## Change in volume per atom, gap between filled and empty levels and distance to the site's neighbours across antimony-doped crystals that contain bismuth

Change in volume per atom, gap between filled and empty levels and distance to the site's neighbours, calculated with PBEsol in the unnamed code, for 12 antimony-doped crystals that contain bismuth. Values are below.

| crystal | crystal structure | defect | change in volume (%) | gap between filled and empty levels (eV) | mean distance to neighbours (Å) |
|---|---|---|---|---|---|
| TaBiO4 | P-1 | Sb-doped, cell of 24 atoms | 0.12 | 2.76 | 2.43 |
| Al4Bi2O9 | Pbam | Sb-doped, cell of 30 atoms | -0.51 | 2.64 | 2.12 |
| Li3Bi | Fm-3m | Sb-doped, cell of 32 atoms | -0.93 | 0.38 | 2.84 |
| GeBi2O5 | Cmc2_1 | Sb-doped, cell of 32 atoms | 3.02 | 0.19 | 1.99 |
| NbBiO4 | Pnna | Sb-doped, cell of 48 atoms | -0.15 | 2.90 | 2.11 |
| Sr2ZnBiP | P2_1/m | Sb-doped, cell of 30 atoms | -0.53 | 0.25 | 2.64 |
| YScPt2Bi2 | P-4m2 | Sb-doped, cell of 24 atoms | -0.73 | 0.00 | 2.73 |
| Bi2SeO2 | I4/mmm | Sb-doped, cell of 25 atoms | 2.34 | 0.00 | 3.56 |
| SrAgBiSe3 | P2_1/m | Sb-doped, cell of 24 atoms | -0.75 | 0.80 | 2.89 |
| Bi2O3 | P31c | Sb-doped, cell of 40 atoms | -0.44 | 1.57 | 2.01 |
| NaTi2BiO6 | R3 | Sb-doped, cell of 40 atoms | 1.88 | 0.00 | 2.02 |
| AlBiO3 | R3c | Sb-doped, cell of 40 atoms | 0.26 | 2.68 | 2.34 |

The 8 crystals that contain oxygen average 1.59 eV in gap between filled and empty levels. The others average 0.36 eV. Distance to the site's neighbours shows no clear dependence on gap between filled and empty levels in these rows.